Properties of crystals with the wurtzite structure that contain sulfur: mean nearest-neighbour distance and lattice parameter c

Listed here are 6 crystals with the wurtzite structure that contain sulfur with their mean nearest-neighbour distance and lattice parameter c. The values were calculated with LDA, using SIESTA. The mean atomic mass is not a calculated result but follows directly from the formula.

| crystal | mean nearest-neighbour distance (Å) | c (Å) | mean atomic mass (u) |
|---|---|---|---|
| BS | 1.899 | 4.52 | 21.4 |
| MgS | 2.439 | 6.38 | 28.2 |
| ZnS | 2.312 | 6.18 | 48.7 |
| CdS | 2.486 | 6.62 | 72.2 |
| InS | 2.618 | 8.14 | 73.4 |
| HgS | 2.497 | 6.52 | 116.3 |

As a rule, though not without exceptions, the crystals whose lattice parameter c is larger also have the larger mean nearest-neighbour distance. One exception is CdS: its lattice parameter c of 6.62 Å is larger than the 6.52 Å of HgS, but its mean nearest-neighbour distance, 2.486 Å, is smaller than that of HgS, 2.497 Å. At one end of the range stands InS, with a lattice parameter c of 8.14 Å. At the other stands BS, with 4.52 Å.